### Table of basal-plane thermal expansion coefficient at 300 K, heat capacity at 300 K, longitudinal speed of sound and transverse speed of sound: crystals of space group P6_3/mmc

For 13 crystals of space group P6_3/mmc, the basal-plane thermal expansion coefficient at 300 K, heat capacity at 300 K, longitudinal speed of sound and transverse speed of sound were calculated with PET-OMAD-S using UPET 0.3.1, and the table gives the results.

```
crystal  basal-plane thermal expansion coefficient at 300 K (×10⁻⁶/K)  isobaric heat capacity at 300 K (J/(K·mol of atoms))  longitudinal speed of sound (km/s)  transverse speed of sound (km/s)
Na3Sb                                                            35.4                                                 24.87                               3.651                             2.159
KLiTe                                                            27.7                                                 24.68                               3.265                             2.014
Ag                                                               21.4                                                 25.23                               3.998                             2.031
GaAuO2                                                            9.4                                                 20.22                               4.890                             2.428
LiNbO2                                                            8.4                                                 19.18                               7.120                             4.272
BaAuSb                                                            8.3                                                 25.00                               3.189                             1.808
Si                                                                7.6                                                 20.15                               8.076                             4.625
NaNbSe2                                                           7.3                                                 23.72                               4.521                             2.613
KZnSb                                                             7.0                                                 25.02                               3.611                             2.187
NaNbS2                                                            5.8                                                 22.44                               5.733                             3.329
ScInO3                                                            5.2                                                 19.83                               6.679                             3.378
MoB2                                                              4.9                                                 16.08                               8.783                             5.355
ReB2                                                              4.4                                                 15.83                               7.191                             4.458
```

Crystals with a higher transverse speed of sound mostly have a higher longitudinal speed of sound as well. Compare KZnSb with Ag: the transverse speed of sound is 2.187 km/s against 2.031 km/s, while the longitudinal speed of sound is 3.611 km/s against 3.998 km/s, so KZnSb has the lower longitudinal speed of sound despite the higher transverse speed of sound. Averaged over the 3 crystals that contain antimony, the transverse speed of sound is 2.051 km/s, against 3.450 km/s for the rest. Of all entries, MoB2 reaches the highest transverse speed of sound (5.355 km/s) and BaAuSb the lowest (1.808 km/s).